# Crystals of space group P6_3/mmc: basal-plane thermal expansion coefficient at 300 K, minimum optical phonon frequency and formation energy

Below are calculated basal-plane thermal expansion coefficient at 300 K, minimum optical phonon frequency and formation energy for 8 crystals of space group P6_3/mmc. Method: PBEsol, program: Quantum ESPRESSO.

| crystal | basal-plane thermal expansion coefficient at 300 K (×10⁻⁶/K) | min. optical phonon at Γ (cm⁻¹) | formation energy (eV/atom) |
|---|---|---|---|
| RbAuTe | 9.0 | 28.6 | −0.6047 |
| InCuO2 | 4.8 | 36.2 | −1.1811 |
| GaCuO2 | 9.3 | 51.5 | −1.3830 |
| LiNbS2 | 7.8 | 61.3 | −1.4323 |
| AlCuO2 | 9.0 | 74.6 | −2.1196 |
| KNbO2 | 7.0 | 72.2 | −2.2231 |
| ScAuO2 | 9.0 | 46.1 | −2.2731 |
| LiNbO2 | 7.7 | 70.4 | −2.5120 |

Of all the crystals here, InCuO2 has the smallest basal-plane thermal expansion coefficient at 300 K, 4.8 ×10⁻⁶/K, and GaCuO2 the largest, 9.3 ×10⁻⁶/K. There is no clear trend linking formation energy to basal-plane thermal expansion coefficient at 300 K among these crystals. A similar basal-plane thermal expansion coefficient at 300 K doesn't mean a similar formation energy. LiNbS2 has 7.8 ×10⁻⁶/K and LiNbO2 has 7.7 ×10⁻⁶/K, but their formation energy comes out at −1.4323 eV/atom and −2.5120 eV/atom. Here one element moves down its group (AlCuO2 9.0 ×10⁻⁶/K, GaCuO2 9.3 ×10⁻⁶/K, InCuO2 4.8 ×10⁻⁶/K), and the basal-plane thermal expansion coefficient at 300 K changes direction along the way.